Point defects in crystals that contain oxygen compared by gap between filled and empty levels and pair interaction energy

The table collects r2SCAN results from the unnamed code for the gap between filled and empty levels and pair interaction energy of 11 point defects in crystals that contain oxygen.

```
crystal   crystal structure                                       defect  gap between filled and empty levels (eV)  pair interaction energy, negative for attraction (eV)
BeO                wurtzite    close pair of P dopants, cell of 32 atoms                                     3.147                                                   −4.7
Mg2GeO4              spinel  middle pair of Cd dopants, cell of 56 atoms                                     3.379                                                   −0.2
BaO2                 I4/mmm    close pair of B dopants, cell of 24 atoms                                     0.319                                                    4.9
LuYTa2O8                 C2   middle pair of N dopants, cell of 24 atoms                                     0.968                                                    0.1
GaAgO2                 R-3m     far pair of Al dopants, cell of 52 atoms                                     1.230                                                    0.0
Y3TaO7                 Cmcm     far pair of La dopants, cell of 44 atoms                                     4.151                                                    0.0
Ca2Ta2O7              Fd-3m      far pair of S dopants, cell of 44 atoms                                     1.494                                                    0.4
CuScO2             P6_3/mmc      far pair of P dopants, cell of 32 atoms                                     0.000                                                    0.2
Y2O3                   C2/m     far pair of Cl dopants, cell of 30 atoms                                     0.898                                                    0.6
MgSiO3                 Pnma  middle pair of Se dopants, cell of 40 atoms                                     3.256                                                   −4.1
BiVO4                I4_1/a  middle pair of Cl dopants, cell of 24 atoms                                     1.133                                                   −0.1
```

With 4.9 eV, BaO2 (close pair of B dopants) tops the table in pair interaction energy, and BeO (close pair of P dopants) comes last with −4.7 eV. The gap between filled and empty levels mostly decreases as the pair interaction energy increases: a higher pair interaction energy usually comes with a smaller gap between filled and empty levels. The tendency does not hold for Y3TaO7 (far pair of La dopants) and BeO (close pair of P dopants). With a pair interaction energy of 0.0 eV, Y3TaO7 (far pair of La dopants) exceeds BeO (close pair of P dopants) (−4.7 eV) in this respect, but its gap between filled and empty levels of 4.151 eV is larger than that of BeO (close pair of P dopants), which is 3.147 eV.